## Crystals that contain zinc and their calculated minimum direct gap and volume per atom

For this numerical experiment the minimum direct gap and volume per atom of 7 crystals that contain zinc were calculated with PBEsol, using VASP 6.6.1, and the results are collected in the following table. The mean atomic mass is included for comparison. It follows from the formula and is not an outcome of the calculations. It should be kept in mind that such calculations cannot tell whether each of these crystals can be made, and several are known only on paper.

```
crystal	structure	mean atomic mass (u)	minimum direct gap (eV)	volume per atom (Å³)
Mg2ZnO3	Pmmm	27.00	2.57	9.5
MgZnO2	Pna2_1	30.42	2.06	11.9
ZnCdH2F2	Cmmm	36.30	1.17	11.6
Zn5CdS6	P3m1	52.64	1.56	20.1
TiZnSb2S6	R3	54.91	0.81	21.1
ZnBe3Te4	R3m	75.35	2.40	23.5
ZnBeHgTe3	Cm	109.63	0.95	27.7
```

At the upper end of the volume per atom values stands ZnBeHgTe3 with 27.7 Å³, and at the lower end stands Mg2ZnO3 with 9.5 Å³. A general tendency emerges from the data, in that a larger volume per atom is usually found in crystals with a higher mean atomic mass. Not all crystals follow the trend, as ZnCdH2F2 and MgZnO2 show. The mean atomic mass is higher for ZnCdH2F2 (36.30 u versus 30.42 u), but the volume per atom of ZnCdH2F2, 11.6 Å³, is smaller than that of MgZnO2, 11.9 Å³.